### Calculated band gap, ionisation energy and electron affinity for films that contain oxygen

We calculated the band gap, ionisation energy and electron affinity of 6 films that contain oxygen with RPBE, using VASP, and collected the results in the table below. The geometries were taken from an earlier relaxation with PBE.

| crystal | crystal structure | film | band gap (eV) | ionisation energy (eV) | electron affinity (eV) |
|---|---|---|---|---|---|
| SnO2(100) | P4_2/nmc | 14.4 Å | 0.4 | 6.5 | 6.1 |
| TiO2(010) | Pnma | 5.7 Å | 3.4 | 7.7 | 4.2 |
| BiAsO4(001) | I4_1/a | 5.9 Å | 2.6 | 7.2 | 4.6 |
| InCu3O2(0001) | R-3m | 9.8 Å | 0.2 | 4.3 | 4.1 |
| HfO2(100) | P4_2/nmc | 5.4 Å | 2.5 | 4.6 | 2.1 |
| LaCuSO(100) | P4/nmm | 6.0 Å | 0.9 | 3.5 | 2.6 |

The calculations placed TiO2(010) at the top of the range in band gap, with 3.4 eV, and InCu3O2(0001) at the bottom, with 0.2 eV. The data showed a general tendency for the band gap to be larger where the ionisation energy was higher. The comparison of SnO2(100) with HfO2(100) ran counter to this: an ionisation energy of 6.5 eV against 4.6 eV came with a band gap of 0.4 eV against 2.5 eV, so the band gap of SnO2(100) was smaller.